The table lists the mean nearest-neighbour distance and surface energy of 9 films that contain gallium, calculated with PET-OMat-S in UPET.

```
crystal          crystal structure    film  mean nearest-neighbour distance (Å)  surface energy (J/m²)
AlGaAsN(11-20)                P3m1  10.6 Å                               2.0469                   -0.2
GaAs(11-20)              NiAs type   5.6 Å                               2.5210                    0.4
Ga2Au(111)            antifluorite  14.3 Å                               2.6665                    0.5
Al2GaSbAs2(100)              I-4m2   6.3 Å                               2.5194                    0.6
Ga2AsP(11-20)                  R3m   6.0 Å                               2.3934                    0.7
GaIr(110)                CsCl type  10.8 Å                               2.5879                    1.1
GaPd2(010)                    Pnma   4.1 Å                               2.5419                    1.3
Ga3Fe(001)                P4_2/mnm  13.2 Å                               2.4066                    1.5
Ga5InN6(10-10)                P31m   4.9 Å                               1.9056                    1.6
```

In this table, the surface energy and the mean nearest-neighbour distance vary largely independently of each other. The mean nearest-neighbour distance is largest for Ga2Au(111) (2.6665 Å) and smallest for Ga5InN6(10-10) (1.9056 Å).